None of the values in this table are measured. The band gap, volume per atom, effective electron mass and formation energy of these 6 crystals of space group Cmmm come from PBEsol calculations carried out in the unnamed code.

```
crystal     band gap (eV)  volume per atom (Å³)  electron mass (mₑ)  formation energy (eV/atom)
HfSiO4                1.8                  10.1               0.523                      -2.976
HfSnO4                2.3                  12.4               0.330                      -2.619
Ba3Ti2SnO9            2.4                  13.0               2.251                      -2.915
SrMgC4                1.7                  16.6               0.493                       0.344
BaMgC4                1.6                  19.1               0.534                       0.444
RbKAl2Br8             2.2                  31.7               0.328                      -1.373
```

As a rule, the crystals with a higher formation energy have a smaller band gap, though the rule is not strict. HfSnO4 and HfSiO4 run against this: HfSnO4 has the higher formation energy (-2.619 eV/atom against -2.976 eV/atom), yet its band gap is larger (2.3 eV against 1.8 eV). Of all the crystals listed, Ba3Ti2SnO9 has the largest band gap (2.4 eV) and BaMgC4 the smallest (1.6 eV).

With PBEsol, calculated band gaps usually come out smaller than measured ones.